# Crystals that contain bromine: density and volume per atom

Here we collect the density and volume per atom of 9 crystals that contain bromine. The values come from calculations with PBE, run in VASP. The column for mean atomic mass does not come from the calculations. It is taken from the formula.

| crystal | structure | density (g/cm³) | mean atomic mass (u) | volume per atom (Å³) |
|---|---|---|---|---|
| Dy3Br | P6/mmm | 7.1 | 141.85 | 33.05 |
| RuBrF2 | P4mm | 5.2 | 54.74 | 17.53 |
| ZrBr3 | P6/mmm | 4.6 | 82.73 | 29.86 |
| CaZnBr4 | Cmmm | 3.9 | 70.85 | 30.13 |
| BBr2 | I4/mmm | 3.7 | 56.87 | 25.49 |
| LiBr | rock salt | 3.5 | 43.42 | 20.89 |
| RbBr | P-3m1 | 3.2 | 82.69 | 43.28 |
| Be3Br | Cm | 2.9 | 26.74 | 15.48 |
| ZrBrCl3 | R3m | 1.8 | 55.50 | 51.83 |

ZrBrCl3 has the largest volume per atom in the table, 51.83 Å³. Be3Br has the smallest, 15.48 Å³. Crystals with a larger volume per atom mostly have a higher mean atomic mass as well. ZrBrCl3 and ZrBr3 go against this trend. ZrBrCl3 has the larger volume per atom of the two, 51.83 Å³ against 29.86 Å³. Yet its mean atomic mass is lower: 55.50 u against 82.73 u. Volumes from PBE are usually slightly larger than measured ones, so densities are slightly too low.